### Computed mean nearest-neighbour distance, energy above the bulk and layer spacing of sheets that contain iodine

Computed values of the mean nearest-neighbour distance, energy above the bulk and layer spacing are given for 6 sheets that contain iodine. We used PBE+D3(BJ) within Quantum ESPRESSO.

```
crystal      form  mean nearest-neighbour distance (Å)  energy above the bulk (J/m²)  layer spacing (Å)
Be2PI    3 layers                               2.1717                           0.5              6.625
LaI2     2 layers                               3.3448                           0.4              6.875
BiTeI    2 layers                               3.1181                           0.3              6.873
HgI2     5 layers                               2.8371                           0.2              6.179
CdI2     3 layers                               3.0036                           0.2              6.849
BiSbI6   3 layers                               3.0433                           0.2              6.869
```

In most cases, the crystals with a larger mean nearest-neighbour distance also have a larger layer spacing. Compare HgI2 with Be2PI. The mean nearest-neighbour distance is larger for HgI2 (2.8371 Å against 2.1717 Å). The layer spacing is smaller for HgI2 (6.179 Å against 6.625 Å). At 6.875 Å, LaI2 shows the largest layer spacing of the set. HgI2 shows the smallest, with 6.179 Å.